Below are 8 crystals that contain germanium with their density and static permittivity. The values come from r2SCAN+D3(BJ)-ATM calculations in the unnamed plane-wave code.

| crystal | density (g/cm³) | static relative permittivity |
|---|---|---|
| Hf3Ge3N8 (Imm2) | 8.62 | 27.3 |
| Sr2HfGeO6 (Fm-3m) | 7.08 | 25.2 |
| Ge3N4 (Fd-3m) | 6.60 | 14.6 |
| GeO2 (Pbcn) | 6.38 | 12.9 |
| MgGeO3 (Cmcm) | 5.33 | 19.3 |
| GeS2 (P4_2/nmc) | 3.39 | 8.4 |
| SiGeO4 (P1) | 2.60 | 3.8 |
| Si3GeO8 (P1) | 2.29 | 3.5 |

- The highest density belongs to Hf3Ge3N8 (8.62 g/cm³) and the lowest to Si3GeO8 (2.29 g/cm³).
- Crystals with a higher density mostly have a higher static permittivity as well.
- The tendency does not hold for Ge3N4 and MgGeO3. Although Ge3N4 has the higher density of the two (6.60 g/cm³, 5.33 g/cm³), its static permittivity of 14.6 is lower than the 19.3 of MgGeO3.